We calculated the refractive index, minimum optical phonon frequency and minimum direct gap of 10 crystals that contain selenium with r2SCAN, using the unnamed code. The results are given in the table.

```
crystal       structure  long-wavelength refractive index  min. optical phonon at Γ (cm⁻¹)  minimum direct gap (eV)
MgCdSe2             R3m                              2.28                               45                     1.86
Mg2Cd2Te3Se          C2                              2.42                               45                     1.97
LaYSe3             Pnma                              2.65                               23                     2.22
Al2Ag2SeS3           C2                              2.34                               30                     2.32
AlGaCdSe4           I-4                              2.47                               65                     2.39
SeO2         P2_12_12_1                              1.94                               45                     3.82
Zn2CdSe2S          P3m1                              2.48                               42                     1.68
Zn3CdSeS3            Cm                              2.37                               52                     2.08
Zn3CdSe2S2          R3m                              2.44                               38                     1.79
Al2TeSe4           I4/m                              2.75                               90                     2.09
```

The highest minimum optical phonon frequency in the table is that of Al2TeSe4, 90 cm⁻¹. The lowest is that of LaYSe3, 23 cm⁻¹. The minimum direct gap shows no clear trend with the minimum optical phonon frequency. For the 3 crystals that contain aluminium, the mean minimum optical phonon frequency is 62 cm⁻¹, against 41 cm⁻¹ for the rest.